We calculated the density and lattice parameter a of 10 crystals of space group Pnma that contain boron with PET-OMat-S, using UPET. The values are collected below. The column for mean atomic mass is taken from the formula of each crystal rather than calculated.

```
crystal  density (g/cm³)  a (Å)  mean atomic mass (u)
TiB                  4.6   6.11                    29
MnB                  6.5   5.47                    33
FeB                  6.9   5.37                    33
NiB                  7.2   5.47                    35
CoB                  7.5   5.22                    35
MnCoB                7.6   5.40                    42
Fe2NiB               7.8   5.34                    45
Ni3B                 8.3   5.19                    47
Co2NiB               8.3   5.19                    47
Co3B                 8.3   5.14                    47
```

The lattice parameter a mostly runs against the density. A crystal whose density is higher usually has a smaller lattice parameter a. Compare NiB and FeB: the density of NiB is higher (7.2 g/cm³ against 6.9 g/cm³), while its lattice parameter a of 5.47 Å is larger than the 5.37 Å of FeB. Crystals that contain cobalt (4 of them) average 5.24 Å in lattice parameter a, compared with 5.49 Å for the remaining entries.